Calculated density and mean nearest-neighbour distance of 15 crystals that contain sulfur are collected in the table. All values were obtained with PBEsol in VASP 6.6.1.

| crystal | structure | density (g/cm³) | mean nearest-neighbour distance (Å) |
|---|---|---|---|
| Mg3ZnS3O | Amm2 | 3.2 | 2.147 |
| CaTi2S4 | C2/m | 3.2 | 2.478 |
| Rb2ZnSeSO6 | R-3m | 4.4 | 1.919 |
| Cs2ZnS2O6 | R-3m | 4.5 | 1.875 |
| Mn6TeSe4S | P3m1 | 4.5 | 2.490 |
| ZrHfTi2S8 | P422 | 4.5 | 2.376 |
| Zn4SnSe2S3 | R3m | 4.6 | 2.397 |
| ZnCu2SnSeS3 | C2 | 5.0 | 2.313 |
| Cd2SO | P-4m2 | 5.6 | 2.299 |
| ScTlS2 | R-3m | 5.8 | 2.718 |
| Ag5BiS4Cl2 | Amm2 | 5.9 | 2.499 |
| BaPb2S3 | P-3m1 | 6.4 | 3.010 |
| Ag2BiAsS4 | C2/m | 6.6 | 2.661 |
| ZnHgTeS | Pmm2 | 6.7 | 2.491 |
| Hf9W4S | P6_3/mmc | 14.6 | 2.702 |

A higher density is, in most cases, accompanied by a larger mean nearest-neighbour distance. The trend does not hold for Cd2SO and CaTi2S4. Although the density of Cd2SO is higher (5.6 g/cm³ compared with 3.2 g/cm³), its mean nearest-neighbour distance is smaller, at 2.299 Å against 2.478 Å.